**Minimum direct gaps of crystals that contain gallium**

Given below are minimum direct gaps of 16 crystals that contain gallium, as calculated with LDA using GPAW. The crystal structures had been relaxed with a different method, PBEsol, before these calculations. No calculation was needed for the mean atomic mass, which follows directly from the formula.

```
crystal     structure  mean atomic mass (u)  minimum direct gap (eV)
GaPb2SbO6      P4/mmm                    70                     0.44
AlGaSbP          Pmm2                    62                     0.30
GaAlAs2          P3m1                    62                     0.75
GaAlAs2         F-43m                    62                     0.72
GaAl3As4        P-43m                    56                     1.18
GaAl3As4         Amm2                    56                     1.00
TaGaO4           P2/c                    52                     3.53
GaInCdO4          R3m                    52                     0.63
Zn2GaCuS4       I-42m                    49                     1.23
LaYGa2O6        I-42m                    46                     3.66
Al2GaIn2N5         C2                    42                     1.53
ScZnGaO4         Imma                    35                     2.67
ZnAlGaO4         Imma                    32                     3.20
GaAlN2             Pm                    31                     2.23
NaGaO2         Pna2_1                    31                     2.95
AlGaO3            R32                    29                     4.17
```

A larger minimum direct gap mostly goes with a lower mean atomic mass here. Against this trend, the mean atomic mass of LaYGa2O6 (46 u) is higher than that of GaAlN2 (31 u), even though the minimum direct gap of LaYGa2O6 (3.66 eV) is larger than that of GaAlN2 (2.23 eV). Averaged over the 8 crystals that contain oxygen, the minimum direct gap is 2.66 eV. Over the remaining crystals it is 1.12 eV. The minimum direct gap ranges from 0.30 eV for AlGaSbP to 4.17 eV for AlGaO3.